**Table of elastic constant C33, elastic constant C44 and elastic constant C13 for crystals that contain magnesium**

The table holds calculated elastic constant C33, elastic constant C44 and elastic constant C13. It covers 7 crystals that contain magnesium. The method is AM05, and the program is VASP.

```
crystal     structure  C33 (GPa)  C44 (GPa)  C13 (GPa)
SrMgO2         P4/mmm        217       72.5         57
Mg2ZrTiO6      P4/mmm        341       54.8         90
SrMgS2         P4/mmm        129       30.8         24
Mg2AlCuSe4      I-42m         77       26.2         48
Mg2SeS          P-4m2         63       25.4         45
MgS          wurtzite         77       18.4         42
SrMgTe2        P4/mmm         85       16.3         15
```

The elastic constant C33 ranges from 63 GPa for Mg2SeS to 341 GPa for Mg2ZrTiO6. Crystals with a higher elastic constant C33 mostly have a higher elastic constant C44 as well.

Compare SrMgTe2 with Mg2SeS. The elastic constant C33 of SrMgTe2, 85 GPa, is higher than the 63 GPa of Mg2SeS. The elastic constant C44 of SrMgTe2, 16.3 GPa, is lower than the 25.4 GPa of Mg2SeS. This goes against the tendency. The mean elastic constant C33 is 90 GPa for the 3 crystals that contain sulfur. For the remaining crystals it is 180 GPa.